**Change in volume per atom and distance to the site's neighbours computed for point defects in crystals that contain silicon**

The data set contains 8 point defects in crystals that contain silicon. For each, the change in volume per atom and distance to the site's neighbours were calculated with LDA, using the unnamed plane-wave code.

```
crystal	crystal structure	defect	change in volume (%)	mean distance to neighbours (Å)
PdPtSi2	Pmc2_1	Bi-doped, cell of 32 atoms	3.17	2.766
WSiGe	Cmmm	25% Sn	4.04	2.712
Si3Sn	P-4m2	25% In	-0.20	2.526
CeIr2Si2	P4/nmm	Ga-doped, cell of 30 atoms	0.69	2.481
Li2SiO3	Cmc2_1	Zn-doped, cell of 36 atoms	3.38	2.119
Si4Ge2C	Cm	Mg-doped, cell of 28 atoms	0.93	2.081
ZrHfSi2O8	I-4m2	Ga-doped, cell of 48 atoms	1.42	1.789
TiSiO4	P-6m2	Al-doped, cell of 36 atoms	1.78	1.727
```

In this table, the distance to the site's neighbours and the change in volume per atom show no clear relation. For the 3 crystals that contain oxygen, the distance to the site's neighbours averages 1.878 Å. The other crystals average 2.513 Å. Zn-doped Li2SiO3 and Mg-doped Si4Ge2C differ little in the distance to the site's neighbours, at 2.119 Å and 2.081 Å, but their change in volume per atom, 3.38 % and 0.93 %, is distinctly different.